Computed with PBE (Quantum ESPRESSO 7.5): mean nearest-neighbour distance and band gap for 10 crystals that contain nitrogen. The mean atomic mass needs no calculation, just the formula. The band gaps here are from PBE, which typically gives values smaller than measured.

```
crystal,mean atomic mass (u),mean nearest-neighbour distance (Å),band gap (eV)
HfSi4GeN8 (Pm),33.97,1.7740,2.77
Ti2N2O (Cc),27.95,1.8858,1.47
YAlGa2N4 (P-42m),38.92,1.9907,1.40
KTiCuN2 (P-4m2),35.70,2.1893,0.97
Sc2AlIn3N6 (Pmmm),45.45,2.2464,0.69
Cr2MoN3 (P-62c),40.33,2.0782,0.00
Ti2PN (R-3m),35.18,2.2338,0.00
Ga2AsN (P-4m2),57.09,2.1647,0.00
Hf5CN4 (I4/m),96.05,2.2664,0.00
Ti4Mo2CN (P-3m1),51.17,2.2893,0.00
```

The mean nearest-neighbour distance and the band gap tend to move in opposite directions: larger mean nearest-neighbour distance, smaller band gap. Sc2AlIn3N6 and Cr2MoN3 go against this: Sc2AlIn3N6 has the larger mean nearest-neighbour distance (2.2464 Å vs 2.0782 Å), yet its band gap is larger (0.69 eV vs 0.00 eV).